Calculations with LDA in CP2K supply the band gaps of 7 crystals of space group Amm2 that contain oxygen, which the following table sets side by side. The atomic positions and cell shapes are relaxed beforehand with PBE. The mean atomic mass does not come from the calculations. It follows directly from the chemical formula.

| crystal | mean atomic mass (u) | band gap (eV) |
|---|---|---|
| NaLaZr2O6 | 44.0 | 3.323 |
| KLaZr2O6 | 45.6 | 3.111 |
| RbLaZr2O6 | 50.3 | 3.035 |
| PbZrO3 | 69.3 | 2.488 |
| KTi2BiO6 | 44.0 | 2.430 |
| KLaTi2O6 | 37.0 | 1.965 |
| TiFeBi2O6 | 61.8 | 0.000 |

The band gap and the mean atomic mass show no clear relation in this table. In the series NaLaZr2O6 3.323 eV, KLaZr2O6 3.111 eV, RbLaZr2O6 3.035 eV, only one element changes, moving down a group of the periodic table, and the band gap falls at every step.